## Table of computed work function and density of states near the Fermi level for films that contain silicon

The table lists the work function and density of states near the Fermi level of 15 films that contain silicon. We calculate all values with LDA in GPAW. A preceding relaxation with PBEsol provides the crystal structures used here.

```
crystal,crystal structure,film,work function (eV),DOS within 0.2 eV of the Fermi level (states/eV per atom)
NiSi(001),–,"8 Å, Ni at the surface",4.62,0.450
ZrTiSi2(100),Pmn2_1,3.7 Å,4.25,0.770
NiSi2(111),fluorite,18.7 Å,4.73,0.310
Si3C(11-20),R3m,6.6 Å,4.87,0.336
Ba3Pt2Si3Ge(001),–,"10 Å, Ge at the surface",3.37,0.501
TiNbSi2(010),–,"8 Å, Nb at the surface",4.10,0.814
SiC(010),Cm,7.4 Å,5.15,0.361
Pd2SiGe(100),P2_1,4.9 Å,4.75,0.322
TiSi2(001),Fddd,10.6 Å,3.92,0.564
HfTiSi4(110),F222,8.4 Å,4.33,0.612
PtSi(001),Pnma,14.8 Å,4.94,0.357
Ta2NbSi2Ge4(001),–,"13 Å, Ge at the surface",4.58,0.682
Ta3Si2Ge4(001),C2,13.4 Å,4.59,0.627
WMoSi4(100),Cmmm,6.8 Å,4.49,0.645
TaSi2(0001),P6_422,10.9 Å,4.43,0.714
```

The table spans density of states near the Fermi level values between 0.310 states/eV per atom, for NiSi2(111), and 0.814 states/eV per atom, for TiNbSi2(010). A larger work function mostly goes with a lower density of states near the Fermi level in this set.

Ta2NbSi2Ge4(001) and Ba3Pt2Si3Ge(001) illustrate a departure: the work function is 4.58 eV for Ta2NbSi2Ge4(001) and 3.37 eV for Ba3Pt2Si3Ge(001), but the density of states near the Fermi level of Ta2NbSi2Ge4(001) (0.682 states/eV per atom) is higher than that of Ba3Pt2Si3Ge(001) (0.501 states/eV per atom). For the 4 entries that contain titanium, the average density of states near the Fermi level comes to 0.690 states/eV per atom, while the remaining entries average 0.482 states/eV per atom.